# Calculated bulk modulus, Debye temperature and elastic constant C44 of crystals of two elements

For 13 crystals of two elements, bulk modulus, Debye temperature and elastic constant C44 were computed at the PET-OMat-S level using UPET and are summarized in the table.

| crystal | structure | bulk modulus (GPa) | elastic Debye temperature (K) | C44 (GPa) |
|---|---|---|---|---|
| BaSi2 | P-3m1 | 48.92 | 299 | 48 |
| Ge3N4 | Fd-3m | 209.58 | 758 | 209 |
| Mo3N2 | R3m | 296.74 | 404 | 46 |
| RuS2 | Pa-3 | 163.48 | 575 | 86 |
| OsO3 | ReO3 type | 226.39 | 563 | 69 |
| ZrRu | CsCl type | 180.39 | 382 | 61 |
| LaRh5 | P6/mmm | 160.35 | 309 | 60 |
| CdS | P6_3mc | 53.50 | 223 | 16 |
| FeRu | CsCl type | 183.07 | 426 | 145 |
| TaAl12 | Im-3 | 83.11 | 395 | 32 |
| AlRh | NiAs type | 162.04 | 405 | 61 |
| NiSe | zinc blende | 86.01 | 130 | 10 |
| InSb | wurtzite | 40.00 | 189 | 16 |

The data show a general trend of elastic constant C44 rising with Debye temperature. Compared with ZrRu, Mo3N2 has a higher Debye temperature (404 K against 382 K), while its elastic constant C44 is lower (46 GPa against 61 GPa). The elastic constant C44 ranges from 10 GPa for NiSe to 209 GPa for Ge3N4.